Selected crystals that contain iron and their calculated volume per atom, formation energy and band gap on the k-point mesh

This table gives calculated values of the volume per atom, formation energy and band gap on the k-point mesh for 10 crystals that contain iron. The calculations used PBE+U and were carried out in VASP. A gap below 0.1 eV counts as zero. The mean atomic mass requires no calculation of the crystal, since it is fixed by the chemical formula.

```
crystal       structure  volume per atom (Å³)  formation energy (eV/atom)  gap on the k-point mesh (eV)  mean atomic mass (u)
Gd2Ti6Fe8Ge3       R-3m                  15.2                       -0.18                          0.00                    67
Na4FeCu3F12        Amm2                  13.5                       -2.38                          0.00                    28
V7FeAg4O16           Pm                  11.1                       -1.90                          0.66                    39
Cs2Rb2Fe3O5         P-1                  22.2                       -1.42                          1.08                    57
Rb3FeSn2O7         C2/c                  21.9                       -1.85                          2.14                    51
Sr3CrFeO6          R-3c                  13.7                       -2.62                          2.22                    42
Li5Ti6FeO16          Pm                  10.7                       -3.05                          2.23                    23
Rb2Li3FeO4         Ibam                  14.3                       -1.88                          2.82                    31
TmFeGe2O7          C2/m                  12.7                       -2.50                          2.98                    44
K3FeNi2F9      P6_3/mmc                  14.4                       -2.71                          3.57                    31
```

The table shows a tendency for the mean atomic mass to increase along with the formation energy, such that crystals with a higher formation energy mostly have a higher mean atomic mass. A counterexample is provided by Rb2Li3FeO4 and TmFeGe2O7. With a formation energy of -1.88 eV/atom, Rb2Li3FeO4 exceeds the -2.50 eV/atom of TmFeGe2O7 in this respect, yet its mean atomic mass is lower: 31 u, as opposed to 44 u for TmFeGe2O7. Among the crystals in the table, Gd2Ti6Fe8Ge3 has the highest formation energy, at -0.18 eV/atom, and Li5Ti6FeO16 has the lowest formation energy, at -3.05 eV/atom.